We consider here 10 crystals of space group C2/m that contain antimony, whose formation energies were computed with rVV10 in VASP 6.6.1 and are listed in the table that follows. It should be borne in mind that the mean atomic mass follows from the formula rather than from the calculations.

\begin{tabular}{lrr}
\hline
crystal & formation energy (eV/atom) & mean atomic mass (u) \\
\hline
GeSnSb4Te8 & -0.144 & 121.37 \\
GeSnSb4Se8 & -0.291 & 93.58 \\
SbBr3O & -0.817 & 75.49 \\
AlBSb2 & 0.251 & 70.33 \\
AlB3Sb4 & 0.358 & 68.31 \\
GeSnSb4S8 & -0.392 & 66.78 \\
SbS2 & -0.326 & 61.96 \\
NiSbS3 & -0.219 & 55.33 \\
BSbN2 & -0.019 & 40.15 \\
B4SbN3 & -0.677 & 25.88 \\
\hline
\end{tabular}

Of the crystals in the table, AlB3Sb4 has the highest formation energy, at 0.358 eV/atom, and SbBr3O the lowest, at −0.817 eV/atom. One looks in vain here for a systematic link between the mean atomic mass and the formation energy. Those crystals that contain boron, 4 in number, average −0.022 eV/atom in formation energy, whereas the rest average −0.365 eV/atom.